Crystals of space group P4/mmm and their longitudinal speed of sound, shear modulus and elastic constant C11

The table below lists longitudinal speed of sound, shear modulus and elastic constant C11 for 11 crystals of space group P4/mmm. All values were calculated with PET-OMat-S in UPET 0.3.1.

| crystal | longitudinal speed of sound (km/s) | shear modulus (GPa) | C11 (GPa) |
|---|---|---|---|
| Mn2PdIr | 4.367 | 61.97 | 181.0 |
| MnGa2Fe | 4.535 | 48.14 | 202.0 |
| HfVSiC | 5.536 | 69.81 | 203.1 |
| MnGa2 | 5.346 | 68.43 | 225.6 |
| VCu3 | 5.128 | 47.61 | 243.2 |
| Cr2Cu2C | 6.050 | 83.80 | 291.5 |
| AlCo2Ir | 5.346 | 101.69 | 312.0 |
| Ta5Mo3 | 4.458 | 55.54 | 325.9 |
| NbCo2Rh | 6.246 | 124.95 | 339.8 |
| Mn2Cr2C | 7.122 | 128.58 | 433.3 |
| ZrTi2NbN4 | 8.315 | 140.20 | 445.4 |

ZrTi2NbN4 comes out with the highest longitudinal speed of sound, 8.315 km/s. At the other end is Mn2PdIr, with 4.367 km/s. Crystals with a higher shear modulus mostly have a higher longitudinal speed of sound as well. It is a tendency, not a strict rule. Mn2PdIr and VCu3 go against this. Mn2PdIr has the higher shear modulus, 61.97 GPa against 47.61 GPa. Yet its longitudinal speed of sound is lower, 4.367 km/s against 5.128 km/s.